The density and mean nearest-neighbour distance of crystals that contain germanium

This table gives calculated values of the density and mean nearest-neighbour distance for 21 crystals that contain germanium. The calculations were carried out with r2SCAN+rVV10 in VASP 6.6.1. Unlike the other columns, the mean atomic mass is not calculated but is fixed by the chemical formula.

| crystal | structure | density (g/cm³) | mean nearest-neighbour distance (Å) | mean atomic mass (u) |
|---|---|---|---|---|
| Ge2TeSe | P4/mmm | 6.0 | 2.8931 | 88 |
| Ge2Bi2Te4Se | Cm | 6.7 | 2.8025 | 128 |
| GeTeSe | P3m1 | 6.4 | 2.7567 | 93 |
| GeSnSe2 | Pmn2_1 | 5.7 | 2.6562 | 87 |
| GeSnSe2 | Pm | 5.7 | 2.6295 | 87 |
| ScRuGe | P-62m | 7.5 | 2.5950 | 73 |
| LaIrGe3 | I4mm | 9.2 | 2.5896 | 110 |
| GeSnI2O2 | P4mm | 6.0 | 2.5699 | 80 |
| LaFeGe3 | I4mm | 7.4 | 2.4593 | 83 |
| Ru3Ge2 | P-6m2 | 9.7 | 2.4542 | 90 |
| Ti4Ni3PtGe4 | P-43m | 7.6 | 2.4527 | 71 |
| Si2Ge3Sn | P3m1 | 4.6 | 2.4310 | 65 |
| SiGe | R3m | 3.9 | 2.3855 | 50 |
| CoGe | P2_13 | 9.1 | 2.3519 | 66 |
| Ni8Si3Ge | Imm2 | 8.0 | 2.3098 | 52 |
| Zr3Ge2Pb3C4 | P3m1 | 7.5 | 2.2979 | 91 |
| Ti4GeC3 | P-43m | 4.1 | 2.1154 | 38 |
| Si2GeN4 | R3m | 5.0 | 1.8453 | 26 |
| Ge3N4 | P6_3/m | 5.2 | 1.8444 | 39 |
| GeH4 | C2/c | 2.1 | 1.2942 | 15 |
| GeH4 | Cmcm | 3.0 | 1.0632 | 15 |

Crystals with a larger mean nearest-neighbour distance tend to have a higher mean atomic mass as well, although the relation is not strict. A case that does not fit is that of ScRuGe and Zr3Ge2Pb3C4. The mean nearest-neighbour distance is 2.5950 Å for ScRuGe and 2.2979 Å for Zr3Ge2Pb3C4, and the mean atomic mass is 73 u and 91 u, so the crystal with the larger mean nearest-neighbour distance here has the lower mean atomic mass. Ge2TeSe and LaIrGe3 also do not follow the tendency. Of the two, Ge2TeSe has the larger mean nearest-neighbour distance, 2.8931 Å against 2.5896 Å. Its mean atomic mass, however, is lower, at 88 u against 110 u for LaIrGe3. The largest mean nearest-neighbour distance in the table belongs to Ge2TeSe (2.8931 Å), while GeH4 (Cmcm) has the smallest (1.0632 Å).